We calculate the formation energy and density of states near the Fermi level of 13 crystals of space group Cm that contain silver with PBEsol, using VASP, and collect the results below. The mean atomic mass does not come from the calculations. It follows directly from the formula.

```
crystal      mean atomic mass (u)  formation energy (eV/atom)  DOS within 0.2 eV of the Fermi level (states/eV per atom)
TaAgW3                        168                       0.287                                                      0.633
In2Ag2Bi                      131                       0.070                                                      0.377
In2Ag2Sb                      113                       0.069                                                      0.367
Cu3Ag2Pt                      100                       0.044                                                      0.316
CdAg2PbTeS3                    95                      -0.178                                                      0.250
VMnAg5                         92                       0.292                                                      0.786
Ni3AgSn2Sb                     92                      -0.154                                                      0.464
Ni3Ag2Sn2                      90                       0.004                                                      0.614
BaAg2GeSe3S                    87                      -0.717                                                      0.010
NaLaZn2Ag2                     85                      -0.140                                                      0.619
Al5NiCu2Ag2                    54                      -0.227                                                      0.244
Al5Cu4Ag                       50                      -0.178                                                      0.220
Al5CoAg                        43                      -0.126                                                      0.445
```

A higher formation energy usually goes with a higher density of states near the Fermi level in this set. Compare In2Ag2Bi and NaLaZn2Ag2. The formation energy of In2Ag2Bi is higher, 0.070 eV/atom against -0.140 eV/atom, yet its density of states near the Fermi level of 0.377 states/eV per atom is lower than the 0.619 states/eV per atom of NaLaZn2Ag2. At 0.292 eV/atom, the formation energy of VMnAg5 is the highest in the set. BaAg2GeSe3S has the lowest, -0.717 eV/atom.